The following data cover 11 crystals of four elements. Their densities of states near the Fermi level were calculated with LDA, using VASP 6.6.1. All crystal structures were relaxed beforehand with PBE. The mean atomic mass requires no calculation, being determined by the formula.

| crystal | mean atomic mass (u) | DOS within 0.2 eV of the Fermi level (states/eV per atom) |
|---|---|---|
| Ti4Mo2CN (P-3m1) | 51 | 0.92 |
| NiPdRu2Si2 (P-6m2) | 71 | 0.72 |
| Mn3Ni3SbP2 (P-6) | 58 | 0.71 |
| CoNiCu4Sn2 (Amm2) | 76 | 0.57 |
| CdRuSbP (R3m) | 92 | 0.54 |
| Zr2TiNbSi4 (Pmmm) | 54 | 0.53 |
| NaLiNbSe2 (P3m1) | 56 | 0.46 |
| Au2PbBiP (Amm2) | 168 | 0.43 |
| Au2PbAsP (Amm2) | 141 | 0.35 |
| ZrAu2PbSe4 (Imm2) | 126 | 0.26 |
| Ta2WCN2 (Pm) | 98 | 0.15 |

The densities of states near the Fermi level and mean atomic masses broadly run in opposite directions: crystals with a higher density of states near the Fermi level mostly show a lower mean atomic mass. One departure from the tendency involves NiPdRu2Si2 and Zr2TiNbSi4. Although NiPdRu2Si2 has the higher density of states near the Fermi level of the two, at 0.72 states/eV per atom against 0.53 states/eV per atom, its mean atomic mass of 71 u is higher than the 54 u of Zr2TiNbSi4. The mean density of states near the Fermi level is 0.35 states/eV per atom for the 3 crystals that contain lead and 0.57 states/eV per atom for the remainder. Of the crystals listed, Ti4Mo2CN has the highest density of states near the Fermi level (0.92 states/eV per atom) and Ta2WCN2 the lowest density of states near the Fermi level (0.15 states/eV per atom).